Calculated band gap and electron affinity for films that contain tellurium

Each row is one of 17 films that contain tellurium, and the columns give the band gap and electron affinity. The numbers are calculated, using PBEsol as implemented in VASP 6.6.1.

```
crystal            crystal structure                     film  band gap (eV)  electron affinity (eV)
PdPtTe2(11-20)                   R3m                    4.0 Å            0.3                     4.9
ZnSnTeSe(11-20)                  R3m                    6.1 Å            0.2                     4.4
HfTeO(11-20)                    P3m1                    7.1 Å            1.5                     4.2
Ge3TeSeS(11-20)                 P3m1                    5.9 Å            0.5                     4.2
LiSbTe2(11-20)                  R-3m                    8.5 Å            0.6                     4.1
YCuTe2(11-20)                   P3m1                    6.4 Å            0.6                     4.0
CdHgTeS(11-20)                     –   8 Å, Te at the surface            1.4                     4.0
SnPb2Te2Se(10-10)              P-3m1                   15.4 Å            0.4                     4.0
GaCuTe2(110)                   I-42d                    8.5 Å            0.8                     3.9
Ge3Pb2Te5(11-20)                   –  10 Å, Pb at the surface            0.2                     3.8
MgCdTe2(11-20)                   R3m                   11.4 Å            1.8                     3.8
Zn4CdTe5(11-20)                  R3m                    6.5 Å            1.5                     3.7
CdTe(110)                zinc blende                    6.9 Å            1.5                     3.7
CdSnTeSe(11-20)                  R3m                    6.4 Å            1.3                     3.6
AlAuTe2(11-20)                   R3m                    4.5 Å            2.0                     3.5
ZnCdTe2(11-20)                  P3m1                    4.4 Å            2.5                     3.1
TeO2(100)                   P4_32_12                    9.6 Å            2.7                     3.0
```

- Group the crystals into those that contain cadmium, 6 of them, and the others. The mean band gap is 1.7 eV for the first group and 0.9 eV for the second.
- If you sort by electron affinity, the band gap tends to drop as you go along. It is a tendency, not a strict rule.
- One pair that breaks the pattern is HfTeO(11-20) and Ge3Pb2Te5(11-20). The electron affinity of HfTeO(11-20) is 4.2 eV and that of Ge3Pb2Te5(11-20) is 3.8 eV, yet the band gap of HfTeO(11-20), 1.5 eV, is larger than the 0.2 eV of Ge3Pb2Te5(11-20).
- There is a further exception when you compare MgCdTe2(11-20) with CdSnTeSe(11-20). The electron affinity of MgCdTe2(11-20) is larger (3.8 eV versus 3.6 eV). Its band gap is nevertheless larger, 1.8 eV against 1.3 eV for CdSnTeSe(11-20).